What follows is a table of 12 indium-doped crystals that contain cobalt together with their change in volume per atom and distance to the site's neighbours. The values are not measured but calculated, using PBE as implemented in VASP 6.6.1.

```
crystal     crystal structure                                                             defect  change in volume (%)  mean distance to neighbours (Å)
CoCl2                   I-42d                                         In-doped, cell of 30 atoms                   5.0                           2.4984
Co3NiSi8                Pm-3m                                         In-doped, cell of 24 atoms                   3.6                           2.4703
Co2PdPtSi2              P-4m2                                         In-doped, cell of 24 atoms                   1.9                           2.7009
Al4Co3Rh                Im-3m                                         In-doped, cell of 32 atoms                   2.0                           2.5896
AlCo                   P4/mmm  In-doped, −2% biaxial strain in the (001) plane, cell of 32 atoms                   2.0                           2.5340
CoNiSi4                  R-3m                                         In-doped, cell of 24 atoms                   3.7                           2.6400
FeCo2Si               Heusler                                         In-doped, cell of 32 atoms                   2.6                           2.5658
Co2Si                    Pnma                                         In-doped, cell of 24 atoms                   4.0                           2.5520
VCo2Si6                 P-3m1                                         In-doped, cell of 36 atoms                   1.9                           2.6836
CoSi                    P2_13                                         In-doped, cell of 32 atoms                   3.0                           2.6541
Sr2CoH6                 Fm-3m                                         In-doped, cell of 36 atoms                   1.7                           2.7718
Co4Si3Ge                   R3                                         In-doped, cell of 32 atoms                   2.1                           2.6654
```

Among these crystals the distance to the site's neighbours is largest for In-doped Sr2CoH6, at 2.7718 Å, and smallest for In-doped Co3NiSi8, at 2.4703 Å. A tendency can be seen between the two properties, in that a larger change in volume per atom usually comes with a smaller distance to the site's neighbours. A departure from this tendency is seen for In-doped CoNiSi4 and In-doped AlCo. Of the two, In-doped CoNiSi4 has the larger change in volume per atom, 3.7 % compared with 2.0 %, whereas its distance to the site's neighbours, 2.6400 Å, is larger than the 2.5340 Å of In-doped AlCo. The comparison of In-doped Co2Si with In-doped Co3NiSi8 also runs against the trend. With a change in volume per atom of 4.0 %, In-doped Co2Si exceeds the 3.6 % of In-doped Co3NiSi8 and thus has the larger change in volume per atom, but its distance to the site's neighbours (2.5520 Å) is larger than the value of 2.4703 Å obtained for In-doped Co3NiSi8.